Calculated here with HSEsol in VASP 6.6.1: ionisation energy and electron affinity of 8 sheets that contain antimony, one row per crystal. Structures were relaxed beforehand with PBE+D3(BJ).

```
crystal           form  ionisation energy (eV)  electron affinity (eV)
Sb2Te3    single layer                    5.20                   3.980
Sb2Te2Se  single layer                    5.23                   4.266
Bi3SbTe6      2 layers                    5.23                   4.482
BiSb3Te6  single layer                    5.35                   4.259
Sb2Se3        2 layers                    5.40                   4.212
BiSbTe3   single layer                    5.50                   4.277
Sb2S3         3 layers                    5.84                   5.140
BiSbS3        2 layers                    6.23                   4.897
```

Sorting by ionisation energy roughly sorts by electron affinity as well, with a higher ionisation energy usually meaning a larger electron affinity. Not every pair follows the tendency. The ionisation energy of Sb2Se3 is higher than that of Bi3SbTe6 (5.40 eV versus 5.23 eV), while its electron affinity of 4.212 eV is smaller than the 4.482 eV of Bi3SbTe6.